The volume per atom and maximum zone-centre phonon frequency without LO shift reported here for 16 crystals of two elements are calculated values. I obtained them with r2SCAN, as implemented in VASP 6.6.1, and list them in the table. I obtained the mean atomic mass from the chemical formula alone, not from the calculations.

| crystal | mean atomic mass (u) | volume per atom (Å³) | max. phonon at Γ, no LO shift (cm⁻¹) |
|---|---|---|---|
| BaSn2 (CdI2 type) | 124.9 | 35.9 | 155.9 |
| InSb (rock salt) | 118.3 | 28.2 | 99.8 |
| NbGe (zinc blende) | 82.8 | 24.7 | 258.9 |
| Zr3Tl (Pm-3n) | 119.5 | 22.5 | 250.9 |
| CaGa2 (cubic Laves) | 59.8 | 20.4 | 217.2 |
| SrRh2 (cubic Laves) | 97.8 | 19.0 | 214.0 |
| ZrSi (Cmmm) | 59.7 | 18.3 | 322.2 |
| MgAl2 (CdI2 type) | 26.1 | 17.9 | 295.0 |
| TaAg3 (Cu3Au type) | 126.1 | 17.6 | 134.1 |
| MgAu2 (I4/mmm) | 139.4 | 17.5 | 221.0 |
| TaIr (P4/mmm) | 186.6 | 15.9 | 177.1 |
| MoSi2 (Cmcm) | 50.7 | 13.6 | 360.0 |
| NiCu2 (fluorite) | 61.9 | 13.2 | 265.4 |
| NiRu (P4/mmm) | 79.9 | 12.1 | 234.9 |
| CoSi (Pnma) | 43.5 | 11.3 | 468.2 |
| LiH (rock salt) | 4.0 | 8.0 | 616.0 |

I observe a general tendency for the maximum zone-centre phonon frequency without LO shift to be lower in crystals whose mean atomic mass is higher, with some exceptions. An exception is MgAu2: its mean atomic mass of 139.4 u is higher than that of InSb (118.3 u), but its maximum zone-centre phonon frequency without LO shift is higher, 221.0 cm⁻¹ compared with 99.8 cm⁻¹. The comparison of NbGe with CaGa2 runs against the tendency too: the mean atomic mass is higher for NbGe (82.8 u) than for CaGa2 (59.8 u), but the maximum zone-centre phonon frequency without LO shift of NbGe (258.9 cm⁻¹) is higher than the 217.2 cm⁻¹ I calculate for CaGa2. Of the crystals in the table, LiH has the highest maximum zone-centre phonon frequency without LO shift, 616.0 cm⁻¹, and InSb has the lowest, 99.8 cm⁻¹.